Here we turn to 11 films with (110) faces, whose work function and density of states near the Fermi level were calculated with PBE. All calculations were made in SIESTA 5.4.2, and the table below sets out the results. The crystal structures had been relaxed beforehand with another method, PBEsol.

```
crystal         crystal structure    film  work function (eV)  DOS within 0.2 eV of the Fermi level (states/eV per atom)
MnNi(110)               CsCl type  12.2 Å                 4.4                                                        0.6
WP2(110)                     C2/m  11.6 Å                 4.9                                                        0.5
FeCoB(110)                   Fmmm   3.6 Å                 4.2                                                        0.8
YRh(110)                CsCl type   7.2 Å                 3.2                                                        0.6
TiNb(110)                I4_1/amd   4.6 Å                 3.9                                                        1.4
LiPd2Ge(110)              Heusler   8.5 Å                 4.0                                                        0.4
CuAu(110)                  P4/mmm  12.0 Å                 4.7                                                        0.3
NiMo(110)                  P4/mmm   9.2 Å                 4.0                                                        1.0
ReTe2(110)                   Pa-3   6.9 Å                 4.4                                                        1.0
Ta2Nb3CN4(110)             I4/mmm   4.4 Å                 2.9                                                        0.6
CoNiCu(110)                  I4mm   5.2 Å                 4.6                                                        1.2
```

The density of states near the Fermi level and the work function do not appear to be related in any clear way for these crystals. The density of states near the Fermi level spans a range from 0.3 states/eV per atom for CuAu(110) up to 1.4 states/eV per atom for TiNb(110).